# Calculated band gap, ionisation energy and electron affinity of films that contain arsenic

The following table gives band gap, ionisation energy and electron affinity for 10 films that contain arsenic. Each value is a calculated one. The method is LDA, and the program is VASP. The crystal structures had been relaxed with PBE before these calculations.

```
crystal            crystal structure    film  band gap (eV)  ionisation energy (eV)  electron affinity (eV)
GaInSbAs(100)                   Pmm2  10.9 Å           0.33                     4.7                    4.42
Ga3Sb2As(010)                   Imm2  12.9 Å           0.23                     4.8                    4.54
GaIn2SbAs2(11-20)               P3m1   8.8 Å           0.69                     5.0                    4.31
AlBAs2(110)                     C2/m   3.5 Å           0.22                     5.1                    4.84
InAs(110)                zinc blende   6.5 Å           0.46                     5.1                    4.68
AlIn2As3(100)                  I-4m2   6.4 Å           0.33                     5.2                    4.88
GaAlAs2(11-20)                   R3m   8.1 Å           1.05                     5.4                    4.33
BeSnAs2(11-20)                   R3m   4.0 Å           0.76                     5.4                    4.66
AlAs(110)                zinc blende  10.1 Å           0.77                     5.5                    4.76
AlGaSbAs(11-20)                 P3m1   4.2 Å           1.56                     5.6                    4.04
```

Crystals with a larger band gap mostly have a higher ionisation energy as well. GaInSbAs(100) and AlBAs2(110) go against this trend. GaInSbAs(100) has the larger band gap of the two, 0.33 eV against 0.22 eV. Yet its ionisation energy is lower: 4.7 eV against 5.1 eV. GaIn2SbAs2(11-20) likewise goes against the tendency when set beside AlIn2As3(100). Its band gap of 0.69 eV exceeds the 0.33 eV of AlIn2As3(100). However, the ionisation energy of GaIn2SbAs2(11-20) is lower: 5.0 eV, against 5.2 eV for AlIn2As3(100). The band gap ranges from 0.22 eV for AlBAs2(110) to 1.56 eV for AlGaSbAs(11-20).